The table below lists the effective hole mass, effective electron mass and band gap of 13 crystals that contain tantalum. All values were calculated with PBEsol in VASP.

| crystal | hole mass (mₑ) | electron mass (mₑ) | band gap (eV) |
|---|---|---|---|
| LuTaO4 (P2/c) | 1.90 | 1.9 | 3.983 |
| Ta4Nb2O15 (Cm) | 2.04 | 1.8 | 2.780 |
| TaNbAs2O8 (Pm) | 2.02 | 1.5 | 1.843 |
| Ta3NbAl4O16 (Immm) | 1.64 | 0.9 | 1.673 |
| Sr5Ta2Nb2O15 (P-3m1) | 1.41 | 0.7 | 3.047 |
| LaTaO4 (Pbca) | 0.92 | 0.5 | 2.531 |
| Li16Ta2As8O (R-3) | 0.95 | 0.5 | 1.652 |
| LiLaTa2O7 (I-4m2) | 1.48 | 0.5 | 2.206 |
| SrLi2TaNbO7 (P4/nmm) | 1.56 | 0.4 | 1.577 |
| Ta3N5 (Cmcm) | 0.52 | 0.4 | 1.119 |
| Ta2Fe2BiSb (P-4m2) | 0.91 | 0.4 | 0.832 |
| ScTaPb2O6 (Fm-3m) | 0.46 | 0.3 | 2.501 |
| TaIrSi (half-Heusler) | 0.68 | 0.2 | 0.756 |

The effective electron mass ranges from 0.2 mₑ for TaIrSi to 1.9 mₑ for LuTaO4. The effective hole mass and the effective electron mass mostly rise together in this table. Compare SrLi2TaNbO7 with LaTaO4. The effective hole mass is 1.56 mₑ for SrLi2TaNbO7 and 0.92 mₑ for LaTaO4. The effective electron mass, however, is 0.4 mₑ for SrLi2TaNbO7 and 0.5 mₑ for LaTaO4, so it is smaller for SrLi2TaNbO7. For the 10 crystals that contain oxygen, the mean effective electron mass is 0.9 mₑ. It is 0.3 mₑ for all other crystals.